## Outward shift of the neighbours, defect formation energy and maximum shift of a host atom of point defects in crystals that contain oxygen

Below are the outward shift of the neighbours, defect formation energy and maximum shift of a host atom for 9 point defects in crystals that contain oxygen. All values were calculated with MACE-MPA-0 using MACE 0.3.16.

```
crystal    crystal structure                                                                                      defect  mean outward shift of neighbours (Å)  defect formation energy (eV)  max. shift of a host atom (Å)
ZrTiO4                 I-4m2  O vacancy (next to 2 Ti and 1 Zr), −1% biaxial strain in the (001) plane, cell of 29 atoms                                  0.29                         4.713                           0.42
Zn2SiO4                I-42d                                                                Si vacancy, cell of 27 atoms                                  0.16                        14.240                           0.34
ScGaIn2O6                 R3                                                         In-on-Ga antisite, cell of 40 atoms                                  0.12                         0.713                           0.16
MgZnSiO4                Imma                                                                Zn vacancy, cell of 27 atoms                                  0.07                         4.163                           0.15
Y2ScAlO6               P-6m2                                                  O vacancy (next to 3 Sc), cell of 29 atoms                                  0.05                         6.538                           0.10
MgZn5O6                 P31m                                           Mg-on-Zn antisite (site 2 of 2), cell of 36 atoms                                 -0.02                        -2.404                           0.03
Zr2HfTiO8                I-4                                           Hf-on-Zr antisite (4-fold site), cell of 24 atoms                                 -0.03                        -0.581                           0.03
MgZnO2                  R-3m               Mg-on-Zn antisite, +2.4% biaxial strain in the (0001) plane, cell of 28 atoms                                 -0.03                        -2.807                           0.03
Mg2ZnO3               P2_1/m                                         O vacancy (next to 4 Mg and 2 Zn), cell of 23 atoms                                 -0.04                         6.037                           0.32
```

In most cases, a crystal with a higher defect formation energy also has a larger maximum shift of a host atom. Against this tendency, the O vacancy in Y2ScAlO6 has a higher defect formation energy than the O vacancy in ZrTiO4 (6.538 eV against 4.713 eV) and still a smaller maximum shift of a host atom (0.10 Å against 0.42 Å).

Defect energies in this section assume neutral defects and atoms exchanged with the pure elements.